Computed band gap and interlayer binding energy for sheets that contain zirconium

The table below lists the band gap and interlayer binding energy of 8 sheets that contain zirconium, calculated with PBE+D3(BJ) in GPAW.

```
crystal	form	band gap (eV)	binding energy of the two layers (J/m²)
ZrAsBr	parallel, As over Br	1.1	0.26
ZrSeS	turned 180°, Se over S	0.4	0.28
ZrBrN	parallel, Br over Zr	1.6	0.30
ZrCl	turned 180°, Cl over Zr	0.0	0.32
ZrS2	parallel, S over Zr	0.9	0.34
ZrTiBr2	parallel, Br over a hollow	0.0	0.36
ZrTeSe	parallel, Se over Zr	0.0	0.41
ZrTe2	parallel, Te over a deeper Te	0.0	0.55
```

In general, a higher interlayer binding energy goes with a smaller band gap, although the trend is not strict. One counterexample is ZrBrN, whose interlayer binding energy of 0.30 J/m² is higher than that of ZrAsBr (0.26 J/m²). Its band gap of 1.6 eV is nevertheless larger than the 1.1 eV found for ZrAsBr.